# Table of volume per atom, density, transverse speed of sound and Young's modulus for crystals that contain nitrogen

This table collects the volume per atom, density, transverse speed of sound and Young's modulus of 16 crystals that contain nitrogen. The values come from PET-MAD-S 1.6 calculations carried out in UPET 0.3.1.

| crystal | volume per atom (Å³) | density (g/cm³) | transverse speed of sound (km/s) | Young's modulus (GPa) |
|---|---|---|---|---|
| Hf2SiGe3N8 (Pm) | 13.4 | 6.33 | 2.204 | 86 |
| In4AsP2N (P-42m) | 23.4 | 5.42 | 2.327 | 78 |
| CdSnN2 (R3m) | 15.8 | 6.82 | 2.459 | 111 |
| Hf5SiN8 (R-3m) | 12.3 | 9.95 | 3.078 | 247 |
| GaIn4N5 (R-3m) | 12.0 | 8.32 | 3.287 | 234 |
| ZrHf4CN4 (Imm2) | 11.9 | 12.15 | 3.443 | 354 |
| NbVCN (P-6m2) | 11.7 | 6.02 | 3.598 | 210 |
| Zr2HfN3 (P-3m1) | 12.0 | 9.29 | 3.756 | 326 |
| ZrWN2 (P-6) | 11.8 | 10.69 | 3.764 | 385 |
| Hf2NbC2N (I4mm) | 11.8 | 11.46 | 3.787 | 401 |
| LuY3N4 (Pm-3m) | 14.4 | 7.17 | 4.211 | 298 |
| Zr3HfNbC3N2 (Imm2) | 12.3 | 8.23 | 4.374 | 386 |
| HfTi5C3N3 (Cm) | 10.2 | 6.70 | 5.134 | 432 |
| Sc2B3N5 (C2) | 8.8 | 3.64 | 5.556 | 286 |
| Sc2AlN3 (Immm) | 10.3 | 4.25 | 6.299 | 400 |
| InB5N6 (P31m) | 7.1 | 4.92 | 6.920 | 572 |

Where the transverse speed of sound is higher, the Young's modulus is mostly higher too. Compare Sc2B3N5 and ZrWN2. The transverse speed of sound is higher for Sc2B3N5 (5.556 km/s) than for ZrWN2 (3.764 km/s), while the Young's modulus is lower for Sc2B3N5 (286 GPa) than for ZrWN2 (385 GPa). A further exception is NbVCN, which has a higher transverse speed of sound than Hf5SiN8 (3.598 km/s against 3.078 km/s), yet its Young's modulus is lower: 210 GPa against 247 GPa. The highest transverse speed of sound in the table belongs to InB5N6 (6.920 km/s), the lowest to Hf2SiGe3N8 (2.204 km/s).